## Calculated outward shift of the neighbours, maximum shift of a host atom and gap between filled and empty levels for point defects in crystals that contain sulfur

The table below lists outward shift of the neighbours, maximum shift of a host atom and gap between filled and empty levels for 6 point defects in crystals that contain sulfur. All values were calculated with PBE+D3(BJ) in VASP 6.6.1.

| crystal | crystal structure | defect | mean outward shift of neighbours (Å) | max. shift of a host atom (Å) | gap between filled and empty levels (eV) |
|---|---|---|---|---|---|
| GaIn5Se5S | P3m1 | Se vacancy (site 2 of 5), cell of 35 atoms | 0.15 | 0.96 | 0.8 |
| GeSeS | P3m1 | S vacancy (site 2 of 2), cell of 23 atoms | 0.09 | 0.30 | 0.0 |
| CrWSe2S2 | P3m1 | W-on-Cr antisite, cell of 24 atoms | 0.08 | 0.09 | 0.3 |
| MoS2 | P6_3/mmc | S-on-Mo antisite, cell of 24 atoms | 0.02 | 0.05 | 0.0 |
| Sn2Se3S | Pm | Sn-on-S antisite, cell of 24 atoms | -0.01 | 0.61 | 0.0 |
| ZrHf2Se2S4 | C2/m | S-on-Se antisite, cell of 27 atoms | -0.03 | 0.03 | 0.6 |

Outward shift of the neighbours and gap between filled and empty levels don't seem to be related here in any clear way.